The table below lists the volume per atom and Young's modulus of 13 crystals that contain oxygen, which we calculate with PBEsol in the unnamed code.

```
crystal	structure	volume per atom (Å³)	Young's modulus (GPa)
TlCu7O4	C2/m	14.12	19.3
Y4S5O	P2_12_12	21.66	56.9
Ba2SiO4	Pnma	15.62	88.3
Ba2Ti2S5O	I4/mmm	19.99	124.1
LaCrPO	P4/nmm	16.93	125.6
ZnCdO2	P4/mmm	11.49	146.0
Ga4SiSnO10	Amm2	10.99	191.2
Sc3Ga4InO12	C2/m	11.09	209.9
Li2WSnO6	P4/m	11.24	217.7
HfSnO4	Pmn2_1	12.34	248.7
BaSrHfTiO6	P4/mmm	13.11	269.6
Mg2NbO3	P-3m1	9.65	325.9
Ti2SiGeO8	Immm	9.50	336.5
```

In most cases, a higher Young's modulus goes together with a smaller volume per atom. The tendency does not hold for BaSrHfTiO6 and Ga4SiSnO10. With 269.6 GPa against 191.2 GPa, BaSrHfTiO6 has the higher Young's modulus, yet its volume per atom (13.11 Å³) is larger than that of Ga4SiSnO10 (10.99 Å³).